PBE calculations in SIESTA gave the lattice parameter b and formation energy listed here for 7 crystals of space group Pmmn that contain tin. No calculation is needed for the mean atomic mass: the formula gives it.

| crystal | b (Å) | mean atomic mass (u) | formation energy (eV/atom) |
|---|---|---|---|
| CoCu2Sn | 5.2624 | 76 | 0.14 |
| NiCu2Sn | 5.3270 | 76 | -0.02 |
| Cu3Sn | 5.5455 | 77 | 0.02 |
| NiAg2Sn | 5.6012 | 98 | 0.10 |
| NiPd2Sn | 5.6501 | 98 | -0.31 |
| Ag3Sn | 6.0809 | 111 | -0.02 |
| Cu2SnBi | 6.8186 | 114 | 0.22 |

The lattice parameter b ranges from 5.2624 Å for CoCu2Sn to 6.8186 Å for Cu2SnBi. The lattice parameter b mostly rises with the mean atomic mass: a higher mean atomic mass tends to come with a larger lattice parameter b.